# Crystals of space group R3 that contain oxygen: minimum direct gap, mean nearest-neighbour distance, density and lattice parameter c

The table lists the minimum direct gap, mean nearest-neighbour distance, density and lattice parameter c of 15 crystals of space group R3 that contain oxygen. All values were calculated with PBE in SIESTA.

| crystal | minimum direct gap (eV) | mean nearest-neighbour distance (Å) | density (g/cm³) | c (Å) |
|---|---|---|---|---|
| NaLiBi2O6 | 0.452 | 2.173 | 6.7 | 14.666 |
| ZnCdSn2O6 | 0.972 | 2.103 | 6.6 | 14.631 |
| ScAlIn2O6 | 2.256 | 2.010 | 5.6 | 14.127 |
| LiNbMoO6 | 2.419 | 1.874 | 4.4 | 13.730 |
| LiNbWO6 | 2.687 | 1.889 | 5.8 | 13.709 |
| Mg2TiSnO6 | 2.919 | 2.000 | 4.6 | 14.171 |
| ScAlGaInO6 | 2.930 | 1.981 | 5.3 | 14.135 |
| ZrZn2GeO6 | 2.976 | 1.974 | 5.9 | 13.992 |
| ScAl2BiO6 | 2.992 | 1.979 | 6.2 | 13.310 |
| Mg2TiGeO6 | 3.133 | 1.928 | 4.2 | 13.976 |
| Li2ZrWO6 | 3.134 | 1.971 | 5.8 | 14.014 |
| ScAl2InO6 | 3.206 | 1.946 | 5.0 | 13.386 |
| NaLiTa2O6 | 3.274 | 2.003 | 6.9 | 13.846 |
| LaScAl2O6 | 4.444 | 1.982 | 5.2 | 13.290 |
| LuScAl2O6 | 4.814 | 1.946 | 6.0 | 13.167 |

LuScAl2O6 has the largest minimum direct gap in the table, at 4.814 eV. NaLiBi2O6 has the smallest minimum direct gap, at 0.452 eV. In most cases, a larger minimum direct gap goes with a smaller lattice parameter c. There may be exceptions. An exception is Li2ZrWO6. Its minimum direct gap is larger than that of LiNbWO6, at 3.134 eV against 2.687 eV. Its lattice parameter c is larger, though, at 14.014 Å against 13.709 Å. NaLiTa2O6 and ScAl2BiO6 do not follow the trend either. The lattice parameter c of NaLiTa2O6 (13.846 Å) is larger than the lattice parameter c of ScAl2BiO6 (13.310 Å). This is even though the minimum direct gap of NaLiTa2O6 (3.274 eV) is larger than that of ScAl2BiO6 (2.992 eV).